## Calculated volume per atom and density for crystals with the fcc structure

For 11 crystals with the fcc structure, the volume per atom and density were calculated with PBEsol+D4 using the unnamed plane-wave code, and the results are given below.

| crystal | volume per atom (Å³) | density (g/cm³) |
|---|---|---|
| Ni | 10.2 | 9.5 |
| Pb | 29.2 | 11.8 |
| Au | 16.7 | 19.6 |
| Rh | 13.3 | 12.9 |
| Pd | 14.3 | 12.3 |
| Hf | 21.5 | 13.8 |
| Al | 15.8 | 2.8 |
| Ir | 13.8 | 23.1 |
| Ag | 16.2 | 11.1 |
| Cu | 11.0 | 9.6 |
| Pt | 14.8 | 21.9 |

- The density showed no clear dependence on volume per atom across the table.
- The workflow used the relation density = 1.6605 × mean atomic mass / volume per atom, with masses in u, volumes in Å³ and densities in g/cm³.
- The calculated volume per atom was largest for Pb (29.2 Å³) and smallest for Ni (10.2 Å³).